For 13 films that contain ruthenium, the table gives the surface energy, density of states near the Fermi level and net spin moment per atom. These values come from calculations with PBE, carried out in Quantum ESPRESSO 7.5.

| crystal | crystal structure | film | surface energy (J/m²) | DOS within 0.2 eV of the Fermi level (states/eV per atom) | net moment per atom (μB) |
|---|---|---|---|---|---|
| CoIrRu(100) | Imm2 | 5.4 Å | 2.797 | 1.551 | 0.6 |
| Mn2Ru3(001) | Immm | 19.9 Å | 2.709 | 1.237 | 0.6 |
| Fe2Ru(001) | Fmmm | 6.2 Å | 2.528 | 1.391 | 2.1 |
| CoRu(10-10) | P-3m1 | 6.9 Å | 2.423 | 1.298 | 0.9 |
| Co2Ru(0001) | CdI2 type | 12.5 Å | 2.324 | 1.476 | 1.2 |
| MnRuP2(010) | Pmc2_1 | 6.1 Å | 2.286 | 0.831 | 0.3 |
| NiCuRu(110) | I4mm | 7.3 Å | 2.200 | 1.300 | 0.3 |
| Co5Ru(001) | P2/m | 18.6 Å | 2.184 | 1.173 | 1.5 |
| Al2CoCuRu2(100) | Cmmm | 6.2 Å | 2.157 | 1.155 | 0.4 |
| TiTaCoRu(110) | P4mm | 8.7 Å | 2.126 | 0.846 | 0.1 |
| ZrCrRu2(110) | P4/mmm | 4.5 Å | 1.854 | 1.242 | 0.5 |
| Sr2HfRuO6(100) | I4/m | 11.4 Å | 1.146 | 0.210 | 0.2 |
| Ba2RuO4(001) | I4/mmm | 13.6 Å | 0.365 | 0.491 | 0.2 |

No crystal in the table exceeds Fe2Ru(001) in net spin moment per atom, which reaches 2.1 μB there, and none falls below TiTaCoRu(110), at 0.1 μB. As a rule, though not a strict one, the crystals with a larger net spin moment per atom are also those with a higher density of states near the Fermi level. One exception is Co5Ru(001) compared with NiCuRu(110). Although the net spin moment per atom of Co5Ru(001) is larger, at 1.5 μB against 0.3 μB, its density of states near the Fermi level of 1.173 states/eV per atom is lower than the 1.300 states/eV per atom of NiCuRu(110).